Band gaps of crystals that contain germanium

We used Quantum ESPRESSO with rVV10 to calculate the band gaps of 13 crystals that contain germanium. The table shows what came out. For the crystal structures we relied on a previous relaxation done with PBEsol. Only the mean atomic mass is not a calculated result here. It follows from the formula alone.

\begin{tabular}{lrrr}
\hline
crystal & structure & band gap (eV) & mean atomic mass (u) \\
\hline
SiGeO4 & P2\_1 & 3.953 & 27.45 \\
SiGeN2O & Cc & 3.707 & 28.95 \\
HfSiGeN4 & Cm & 1.835 & 47.89 \\
Ge2SnC3 & Imm2 & 1.435 & 50.00 \\
HfGe2N4 & R3m & 1.030 & 54.25 \\
Ge3Sn3N8 & P-6 & 0.701 & 49.01 \\
Ge2Pb3Te5 & R-3m & 0.450 & 140.49 \\
Ge4SnTeS4 & R3m & 0.230 & 66.51 \\
HfVSiGe & Pmm2 & 0.000 & 82.54 \\
ZrHfV2Si2Ge2 & Pmm2 & 0.000 & 71.63 \\
ZrVSiGe & Pmm2 & 0.000 & 60.72 \\
ZrSi3Ge2C2 & R3m & 0.000 & 43.10 \\
Ru2SiGe & P4/mmm & 0.000 & 75.71 \\
\hline
\end{tabular}

Most of the time, the crystals whose mean atomic mass is higher are the ones whose band gap is smaller. One case that goes against this is HfGe2N4 compared with ZrSi3Ge2C2. With a mean atomic mass of 54.25 u against 43.10 u, HfGe2N4 has the higher mean atomic mass, but its band gap of 1.030 eV is larger than the 0.000 eV of ZrSi3Ge2C2. For the 3 crystals in the table that contain vanadium, the mean band gap comes to 0.000 eV. For all the others it is 1.334 eV.